## Minimum direct gap, electron affinity and ionisation energy in a set of films with (100) faces

The table gives the minimum direct gap, electron affinity and ionisation energy of 8 films with (100) faces, all of which I computed at the optB88-vdW level using CP2K. The geometries come from an earlier relaxation with r2SCAN, not from the method used for the properties.

\begin{tabular}{lrrrrr}
\hline
crystal & crystal structure & film & minimum direct gap (eV) & electron affinity (eV) & ionisation energy (eV) \\
\hline
Sc5InN6(100) & C2/m & 9.6 Å & 0.826 & 3.090 & 3.775 \\
ZrS2(100) & Pca2\_1 & 9.6 Å & 1.397 & 3.361 & 4.588 \\
GaIn4Sb5(100) & I-4m2 & 9.3 Å & 0.492 & 4.206 & 4.698 \\
AlGa2SbAs2(100) & I-4m2 & 8.2 Å & 0.799 & 4.102 & 4.902 \\
Ga5AsP3N(100) & Imm2 & 3.8 Å & 0.571 & 4.633 & 5.203 \\
RhP2(100) & P2\_1/c & 15.8 Å & 0.331 & 5.281 & 5.429 \\
HfO2(100) & P4\_2/nmc & 3.6 Å & 4.088 & 2.613 & 6.653 \\
HfTiO4(100) & I-4m2 & 5.8 Å & 2.801 & 4.351 & 6.894 \\
\hline
\end{tabular}

In terms of minimum direct gap, HfO2(100) (4.088 eV) and RhP2(100) (0.331 eV) mark the two ends of the set. Across the table, the minimum direct gap and the electron affinity broadly move in opposite directions. An exception: HfTiO4(100) has a larger minimum direct gap than Sc5InN6(100) (2.801 eV against 0.826 eV), yet its electron affinity of 4.351 eV is larger than the 3.090 eV of Sc5InN6(100). Averaged over the 3 crystals that contain gallium, the minimum direct gap is 0.621 eV. The remaining crystals average 1.889 eV.